In the table, 8 sheets that contain phosphorus are given with their mean nearest-neighbour distance, electron affinity and ionisation energy, which were obtained from PBE+D3(BJ) calculations in VASP.

```
crystal,form,mean nearest-neighbour distance (Å),electron affinity (eV),ionisation energy (eV)
Al2PCl,single layer,2.251,5.38,6.0
VAgP2Se6,single layer,2.312,4.96,5.0
Pd3P2S8,2 layers,2.110,4.68,6.3
AsPO4,3 layers,1.594,4.62,8.7
HgPSe3,single layer,2.284,4.40,5.7
ScAgP2S6,2 layers,2.158,4.16,6.1
AgBiP2Se6,2 layers,2.338,4.07,5.4
SiP,2 layers,2.264,4.00,5.5
```

The largest mean nearest-neighbour distance in the table is found for AgBiP2Se6 (2.338 Å), the smallest for AsPO4 (1.594 Å). Crystals with a higher ionisation energy tend to have a smaller mean nearest-neighbour distance. An exception is found for HgPSe3 and SiP: the ionisation energy of HgPSe3 is higher (5.7 eV against 5.5 eV), yet its mean nearest-neighbour distance is larger (2.284 Å against 2.264 Å).